Crystals of space group I-4m2 and their calculated effective hole mass and minimum direct gap

For 10 crystals of space group I-4m2, we calculated the effective hole mass and minimum direct gap with PBE, using VASP, and collect the results in the following table. The crystal structures used here had been relaxed beforehand with PBEsol. The column with the mean atomic mass contains no calculated values. These follow from the formula of each crystal.

```
crystal     mean atomic mass (u)  hole mass (mₑ)  minimum direct gap (eV)
HfTiO4                        48           2.551                    2.520
ZrHfGe2O8                     45           2.401                    4.329
HfSi2GeO8                     36           2.113                    1.637
HfTiSiSnO8                    42           1.463                    2.801
LaTaSi2O8                     42           1.264                    3.228
Li2ScInO4                     30           0.866                    3.445
TiSi2C3                       23           0.721                    0.846
YSc2InN4                      44           0.409                    0.745
YSc2AlN4                      33           0.336                    0.396
YSc2GaN4                      38           0.303                    0.609
```

In most cases, a larger effective hole mass goes together with a larger minimum direct gap. A comparison of HfTiO4 with Li2ScInO4 runs against this tendency: HfTiO4 has a larger effective hole mass (2.551 mₑ against 0.866 mₑ), and yet its minimum direct gap, 2.520 eV, is smaller than the 3.445 eV of Li2ScInO4. The effective hole mass ranges from 0.303 mₑ for YSc2GaN4 to 2.551 mₑ for HfTiO4.

The calculations do not establish that every crystal listed can be made, and some of them exist only on paper.